Table of volume per atom, minimum direct gap, lattice thermal conductivity at 300 K and density for crystals that contain zinc

The table lists 13 crystals that contain zinc. For each, it gives the volume per atom, minimum direct gap, lattice thermal conductivity at 300 K and density. The values were calculated with PBEsol in the unnamed plane-wave code.

\begin{tabular}{lrrrrr}
\hline
crystal & structure & volume per atom (Å³) & minimum direct gap (eV) & lattice thermal conductivity at 300 K (W/(m K)) & density (g/cm³) \\
\hline
ZnTlF3 & cubic perovskite & 13.94 & 3.91 & 1.67 & 7.787 \\
ZnS & wurtzite & 19.22 & 2.16 & 41.73 & 4.209 \\
Mg3Zn3Se2S4 & P3m1 & 21.95 & 1.70 & 9.94 & 3.500 \\
MgZn5Se2S4 & P3m1 & 20.79 & 1.60 & 11.95 & 4.243 \\
VZn2N3 & Cmc2\_1 & 11.33 & 1.36 & 24.22 & 5.466 \\
MgZn4Te5 & I-4m2 & 28.94 & 1.36 & 11.12 & 5.301 \\
Zn3Se2S & P3m1 & 21.30 & 1.35 & 13.63 & 5.018 \\
Zn5Se4S & R3m & 21.70 & 1.28 & 14.04 & 5.163 \\
ZnCd3S4 & P-43m & 23.20 & 1.21 & 11.27 & 4.748 \\
ZnCd2Te3 & Imm2 & 31.93 & 0.76 & 5.36 & 5.832 \\
ZnAs & Pbca & 19.01 & 0.66 & 2.86 & 6.128 \\
Zn6Te3Se2S & P3m1 & 24.56 & 0.42 & 7.26 & 5.438 \\
ZnCd4Te3Se2 & R3m & 30.41 & 0.22 & 3.57 & 5.765 \\
\hline
\end{tabular}

The lattice thermal conductivity at 300 K ranged from 1.67 W/(m K) for ZnTlF3 to 41.73 W/(m K) for ZnS. A higher lattice thermal conductivity at 300 K generally went with a lower density. This was a tendency, not a strict rule. The tendency failed for VZn2N3 and Mg3Zn3Se2S4. VZn2N3 had a higher lattice thermal conductivity at 300 K (24.22 W/(m K) against 9.94 W/(m K)). But its density of 5.466 g/cm³ was higher than the 3.500 g/cm³ of Mg3Zn3Se2S4. A calculation of this kind says nothing on whether a crystal can be made. Some of these are known only on paper.